### Calculated surface energy and mean nearest-neighbour distance for films that contain zirconium

The table lists the surface energy and mean nearest-neighbour distance of 8 films that contain zirconium, calculated with MACE-MPA-0 in MACE.

| crystal | crystal structure | film | surface energy (J/m²) | mean nearest-neighbour distance (Å) |
|---|---|---|---|---|
| Zr2Au(101) | I4/mmm | 15.7 Å | 1.725 | 2.97 |
| ZrTiSi4(110) | F222 | 8.6 Å | 1.980 | 2.55 |
| ZrIr2MoSi2(010) | Pmc2_1 | 14.5 Å | 2.355 | 2.47 |
| ZrHfC2(11-20) | P-6m2 | 5.0 Å | 2.989 | 2.20 |
| ZrHfCO(11-20) | R3m | 4.9 Å | 2.268 | 2.19 |
| ZrTi2N3(110) | I4/mmm | 6.5 Å | 1.348 | 2.10 |
| ZrTi4N5(001) | Immm | 7.6 Å | 2.430 | 2.04 |
| ZrO2(010) | Pnma | 6.0 Å | 0.523 | 1.98 |

Across these crystals, surface energy and mean nearest-neighbour distance do not follow each other in any clear way. At 2.989 J/m², the surface energy of ZrHfC2(11-20) is the highest in the table. At 0.523 J/m², that of ZrO2(010) is the lowest.